### Crystals of three elements: heat capacity at 300 K, linear thermal expansion coefficient at 300 K and density

We run VASP 6.6.1 with PBEsol on 15 crystals of three elements and report their calculated heat capacity at 300 K, linear thermal expansion coefficient at 300 K and density in the table.

| crystal | structure | isobaric heat capacity at 300 K (J/(K·mol of atoms)) | linear thermal expansion at 300 K (×10⁻⁶/K) | density (g/cm³) |
|---|---|---|---|---|
| Ta2AlB6 | R-3m | 16.39 | 6.83 | 9.4 |
| TiTa2C3 | Immm | 18.29 | 5.24 | 11.6 |
| AlIn2N3 | P3m1 | 18.54 | 3.69 | 6.0 |
| ZrTa3C4 | Pm-3m | 18.67 | 5.26 | 12.5 |
| ZrHfB2 | P4/mmm | 20.55 | 5.75 | 8.6 |
| TiNiSi | half-Heusler | 21.72 | 7.12 | 5.3 |
| PtRhSi | half-Heusler | 22.80 | 6.88 | 12.3 |
| Mg2TeSe | I-42d | 23.28 | 3.66 | 3.6 |
| Pd3PtAs8 | R-3 | 23.61 | 8.44 | 8.6 |
| AlGa3Sb4 | P-43m | 23.61 | 5.80 | 5.2 |
| MgZnSn | half-Heusler | 24.74 | 19.32 | 5.4 |
| Ta6SnSb | Pm-3 | 24.80 | 7.00 | 15.2 |
| LiSbTe2 | R-3m | 25.04 | 23.65 | 5.8 |
| K4CdAs2 | R-3m | 25.07 | 27.02 | 2.6 |
| CsBiSe2 | R-3m | 25.11 | 17.88 | 6.3 |

CsBiSe2 shows the highest heat capacity at 300 K in the table (25.11 J/(K·mol of atoms)), while Ta2AlB6 shows the lowest (16.39 J/(K·mol of atoms)). Crystals with a larger linear thermal expansion coefficient at 300 K mostly have a higher heat capacity at 300 K as well. Ta2AlB6 and Mg2TeSe run against this tendency: Ta2AlB6 has the larger linear thermal expansion coefficient at 300 K of the two (6.83 ×10⁻⁶/K against 3.66 ×10⁻⁶/K), yet its heat capacity at 300 K, 16.39 J/(K·mol of atoms), is lower than that of Mg2TeSe, 23.28 J/(K·mol of atoms). Another exception involves TiNiSi and AlGa3Sb4. Although the linear thermal expansion coefficient at 300 K of TiNiSi is larger (7.12 ×10⁻⁶/K against 5.80 ×10⁻⁶/K), the heat capacity at 300 K of TiNiSi is lower than that of AlGa3Sb4 (21.72 J/(K·mol of atoms) against 23.61 J/(K·mol of atoms)). For the 4 crystals that contain tantalum, the mean heat capacity at 300 K is 19.54 J/(K·mol of atoms), while the remaining crystals average 23.10 J/(K·mol of atoms). The linear thermal expansion coefficient at 300 K barely separates AlIn2N3 (3.69 ×10⁻⁶/K) from Mg2TeSe (3.66 ×10⁻⁶/K), yet their heat capacity at 300 K differs clearly, at 18.54 J/(K·mol of atoms) and 23.28 J/(K·mol of atoms).